# Computed bulk modulus, shear modulus, mean nearest-neighbour distance and Poisson's ratio, crystals with the half-Heusler structure

Quantum ESPRESSO 7.5 was used with LDA to calculate the bulk modulus, shear modulus, mean nearest-neighbour distance and Poisson's ratio of the 13 crystals with the half-Heusler structure tabulated below.

| crystal | bulk modulus (GPa) | shear modulus (GPa) | mean nearest-neighbour distance (Å) | Poisson's ratio |
|---|---|---|---|---|
| AlCuGe | 98 | 10 | 2.498 | 0.45 |
| BaMgGe | 37 | 11 | 3.098 | 0.37 |
| SrMgGe | 42 | 22 | 2.978 | 0.28 |
| BaHF | 51 | 25 | 2.642 | 0.29 |
| CaMgGe | 48 | 33 | 2.864 | 0.22 |
| LiAlGe | 65 | 54 | 2.549 | 0.17 |
| TiPdGe | 162 | 58 | 2.526 | 0.34 |
| CoPtSi | 238 | 82 | 2.340 | 0.34 |
| RuMoSi | 238 | 83 | 2.476 | 0.34 |
| RuWSi | 252 | 87 | 2.485 | 0.34 |
| PtRhSi | 251 | 89 | 2.409 | 0.34 |
| TiNiGe | 173 | 96 | 2.398 | 0.27 |
| PtIrSi | 274 | 102 | 2.419 | 0.33 |

At 0.45, the Poisson's ratio of AlCuGe is the highest in the table, whereas that of LiAlGe, at 0.17, is the lowest. The bulk modulus of a crystal here gives little indication of its Poisson's ratio. Moving down the group in the series CaMgGe 0.22, SrMgGe 0.28, BaMgGe 0.37, the Poisson's ratio goes up with each step.